# Computed density of states near the Fermi level, maximum shift of a host atom and defect formation energy across point defects in crystals that contain nitrogen

Below are 18 point defects in crystals that contain nitrogen with their density of states near the Fermi level, maximum shift of a host atom and defect formation energy. All values were calculated with PBE using the unnamed code.

| crystal | crystal structure | defect | DOS within 0.4 eV of the Fermi level (states/eV per atom) | max. shift of a host atom (Å) | defect formation energy (eV) |
|---|---|---|---|---|---|
| Hf2TiNb3N6 | P3m1 | N vacancy (site 5 of 6), cell of 47 atoms | 0.35 | 0.087 | 2.920 |
| Zr4HfC2N3 | Cm | Zr vacancy (site 3 of 4), cell of 29 atoms | 0.21 | 0.128 | 4.544 |
| Ta3Nb2VN6 | P3 | Nb vacancy (3-fold site), cell of 35 atoms | 0.25 | 0.036 | 4.540 |
| Zr2CN | P4/mmm | N interstitial, cell of 33 atoms | 0.25 | 0.213 | 2.889 |
| Al3AsN2 | Imm2 | As-on-N antisite, cell of 30 atoms | 0.13 | 0.449 | 3.012 |
| Ta2Nb3N5 | P-6m2 | Nb vacancy (site 1 of 2), cell of 39 atoms | 0.24 | 0.158 | 3.559 |
| Zr2Ti3N5 | R-3m | Ti vacancy (site 1 of 2), cell of 39 atoms | 0.36 | 0.105 | 3.502 |
| WN | wurtzite | N vacancy, cell of 35 atoms | 0.67 | 0.170 | 1.333 |
| TaW2MoN4 | P3m1 | Mo-on-W antisite (site 1 of 2), cell of 32 atoms | 0.36 | 0.018 | -0.259 |
| Ti5Nb2N7 | C2/m | N vacancy (site 4 of 4), cell of 41 atoms | 0.43 | 0.096 | 2.097 |
| Hf3TiC2N2 | P4mm | C-on-N antisite (next to 5 Hf and 1 Ti), cell of 32 atoms | 0.24 | 0.050 | 1.413 |
| MoN | P6_3/mmc | N vacancy, cell of 31 atoms | 0.44 | 0.061 | 1.236 |
| VW2N3 | Amm2 | W vacancy (site 1 of 2), cell of 29 atoms | 0.34 | 0.089 | -2.305 |
| HfMoN2 | P-6m2 | Mo vacancy, cell of 31 atoms | 0.48 | 0.348 | -0.343 |
| Ta4Co2N | Fd-3m | H interstitial, cell of 29 atoms | 0.88 | 0.085 | 0.072 |
| ZrHf6TiC2N6 | Pm | C vacancy (site 1 of 2), cell of 31 atoms | 0.33 | 0.066 | 1.977 |
| Ti2N | P4_2/mnm | Ti vacancy, cell of 23 atoms | 0.63 | 0.110 | 1.712 |
| NbN | WC type | N interstitial, cell of 55 atoms | 0.15 | 0.634 | 6.338 |

As a tendency, a higher defect formation energy goes with a lower density of states near the Fermi level. Compare the Ti vacancy in Zr2Ti3N5 with the C-on-N antisite in Hf3TiC2N2: the defect formation energy is 3.502 eV against 1.413 eV, so higher for the Ti vacancy in Zr2Ti3N5, while the density of states near the Fermi level of the Ti vacancy in Zr2Ti3N5 is higher, 0.36 states/eV per atom against 0.24 states/eV per atom. Similarly, the Ti vacancy in Ti2N has a higher defect formation energy than the W vacancy in VW2N3, at 1.712 eV compared with -2.305 eV, while its density of states near the Fermi level is higher, at 0.63 states/eV per atom compared with 0.34 states/eV per atom. The pure elements serve as the reservoir for exchanged atoms, and all defects are neutral.